## Calculated values for films that contain oxygen, mean nearest-neighbour distance, ionisation energy and surface energy

The following table gives calculated mean nearest-neighbour distance, ionisation energy and surface energy for 13 films that contain oxygen. The calculations used PBE and were carried out in Quantum ESPRESSO.

| crystal | crystal structure | film | mean nearest-neighbour distance (Å) | ionisation energy (eV) | surface energy (J/m²) |
|---|---|---|---|---|---|
| Ca4ZnO5(110) | I4/m | 15.9 Å | 2.24 | 3.61 | 1.1 |
| TaNbO5(010) | Cm | 7.7 Å | 1.87 | 6.48 | 0.6 |
| MgZn2CdO4(010) | Cm | 6.8 Å | 1.96 | 5.84 | 0.9 |
| MgO(001) | rock salt | 12.8 Å | 2.12 | 5.23 | 0.9 |
| Na2TaNbO6(11-20) | R-3 | 5.5 Å | 1.95 | 5.95 | 0.7 |
| LaSO(110) | Cmce | 8.2 Å | 2.21 | 3.79 | 0.8 |
| BaHgO2(11-20) | R-3m | 6.3 Å | 2.13 | 3.92 | 0.4 |
| In2O3(010) | Pbcn | 8.4 Å | 2.12 | 6.31 | 1.2 |
| HfO2(100) | P4_2/nmc | 3.6 Å | 2.00 | 6.16 | 0.9 |
| Sr2RuMoO6(100) | I4/m | 8.4 Å | 2.02 | 4.01 | 1.2 |
| TaVO5(010) | P2_1/m | 5.6 Å | 1.78 | 6.90 | 0.4 |
| GeO2(0001) | P3_221 | 9.6 Å | 1.76 | 8.25 | 0.5 |
| SnO2(001) | rutile | 8.1 Å | 2.03 | 6.46 | 1.8 |

The table shows an inverse tendency between ionisation energy and mean nearest-neighbour distance. A higher ionisation energy mostly comes with a smaller mean nearest-neighbour distance. A counterexample: In2O3(010) (ionisation energy 6.31 eV, mean nearest-neighbour distance 2.12 Å) and MgZn2CdO4(010) (ionisation energy 5.84 eV, mean nearest-neighbour distance 1.96 Å). The ionisation energy of In2O3(010) is higher, yet its mean nearest-neighbour distance is larger. SnO2(001) and Na2TaNbO6(11-20) are a further exception. The ionisation energy is higher for SnO2(001) (6.46 eV) than for Na2TaNbO6(11-20) (5.95 eV), but the mean nearest-neighbour distance does not follow, since 2.03 Å for SnO2(001) is larger than 1.95 Å for Na2TaNbO6(11-20). The mean nearest-neighbour distance spans a range from 1.76 Å for GeO2(0001) up to 2.24 Å for Ca4ZnO5(110).